Computed density and maximum zone-centre phonon frequency without LO shift for crystals that contain barium

With PET-OMat-S in UPET 0.3.1, the density and maximum zone-centre phonon frequency without LO shift were calculated for 14 crystals that contain barium, and the table collects the results.

| crystal | density (g/cm³) | max. phonon at Γ, no LO shift (cm⁻¹) |
|---|---|---|
| K2BaSi4 (Ima2) | 2.501 | 491 |
| Ba2NaLiP2 (P-62m) | 3.672 | 316 |
| BaEuAl8 (Cmmm) | 3.720 | 361 |
| BaCeNCl3 (Ima2) | 4.184 | 608 |
| Ba2ScTaS6 (R-3) | 4.729 | 425 |
| BaNiSnTe4 (I-4) | 6.017 | 200 |
| BaMnBiAs (I4/mmm) | 6.685 | 200 |
| BaMnBiSb (I4/mmm) | 6.790 | 189 |
| Ba2TaMnO6 (P4/mmm) | 7.165 | 669 |
| Ba2HfO4 (I4/mmm) | 7.175 | 520 |
| BaPbO3 (cubic perovskite) | 7.909 | 522 |
| BaAu2S2 (I4/mmm) | 8.617 | 212 |
| BaMgTa2N4 (I-4m2) | 8.780 | 642 |
| BaNbPt4 (F-43m) | 14.285 | 202 |

Of the crystals listed, Ba2TaMnO6 has the highest maximum zone-centre phonon frequency without LO shift, at 669 cm⁻¹, and BaMnBiSb the lowest maximum zone-centre phonon frequency without LO shift, at 189 cm⁻¹. The values of density and maximum zone-centre phonon frequency without LO shift in the table appear unrelated. BaAu2S2 and BaMgTa2N4 have nearly the same density, 8.617 g/cm³ and 8.780 g/cm³, but clearly different values of maximum zone-centre phonon frequency without LO shift, 212 cm⁻¹ and 642 cm⁻¹.